**Crystals of three elements: density, volume per atom and minimum direct gap**

Calculated data: density, volume per atom and minimum direct gap of 11 crystals of three elements. Method: WC. Program: SIESTA 5.4.2. The mean atomic mass is not a calculated result. It follows from the formula.

```
crystal	density (g/cm³)	volume per atom (Å³)	minimum direct gap (eV)	mean atomic mass (u)
PbZrO3 (R3m)	7.92	14.5	2.9	69.28
Hf2N2O (I4/mmm)	7.77	17.1	2.1	80.20
LaGaO3 (R-3c)	7.19	11.9	3.6	51.33
AlAgO2 (R-3m)	6.23	11.1	2.9	41.71
InHO2 (Pmn2_1)	6.11	10.0	1.8	36.96
Sr2SnO4 (Cmce)	5.64	15.1	2.7	51.14
ScGaO3 (R-3c)	4.70	11.5	3.0	32.54
YAl3O6 (R3)	4.56	9.7	4.9	26.58
CaGeN2 (I-42d)	4.45	13.1	2.6	35.18
YVO4 (I4_1/amd)	4.28	13.2	2.9	33.97
AlAgS2 (R-3m)	4.24	19.5	1.9	49.74
```

Mean atomic mass and density tend to rise together. Where the mean atomic mass is higher, the density is mostly higher. Compare AlAgS2 with ScGaO3. AlAgS2 has the higher mean atomic mass (49.74 u against 32.54 u), but its density is lower (4.24 g/cm³ against 4.70 g/cm³). The volume per atom of AlAgS2 is 19.5 Å³, against 11.5 Å³ for ScGaO3. This is why AlAgS2 is the less dense of the two, despite its heavier atoms. The highest density is that of PbZrO3, at 7.92 g/cm³. The lowest density is that of AlAgS2, at 4.24 g/cm³.